## Crystals that contain silicon: mean nearest-neighbour distance, band gap and density

For 8 crystals that contain silicon, the mean nearest-neighbour distance, band gap and density were calculated with PBE+D3(BJ) using SIESTA 5.4.2 and are given below. The column of mean atomic mass is taken from the formulae and does not depend on the calculations.

```
crystal,mean nearest-neighbour distance (Å),band gap (eV),density (g/cm³),mean atomic mass (u)
Si2N2O (Cmc2_1),1.6825,5.4,2.835,20.04
CaZnSi2O6 (C2/c),1.7475,4.3,3.844,25.76
Si3N4 (Fd-3m),1.8104,3.3,3.986,20.04
ZnCdSiGeO6 (R3),1.8832,2.3,5.972,37.45
Hg6Si2O7 (C2/m),1.8799,0.7,9.207,91.45
Sr2Si (Pnma),3.1816,0.3,3.492,67.78
SrGaSiH (P3m1),2.1114,0.3,4.212,46.61
Si3P4 (P6_3/m),2.2509,0.0,2.307,29.74
```

Values of mean nearest-neighbour distance extend from 1.6825 Å, calculated for Si2N2O, up to 3.1816 Å, calculated for Sr2Si. A larger mean nearest-neighbour distance is in general accompanied by a smaller band gap. One departure is seen for ZnCdSiGeO6, whose mean nearest-neighbour distance of 1.8832 Å is larger than the 1.8799 Å of Hg6Si2O7, while its band gap of 2.3 eV is larger than the 0.7 eV of Hg6Si2O7.

It cannot be concluded from these calculations that all of the crystals can be made. Some exist only on paper.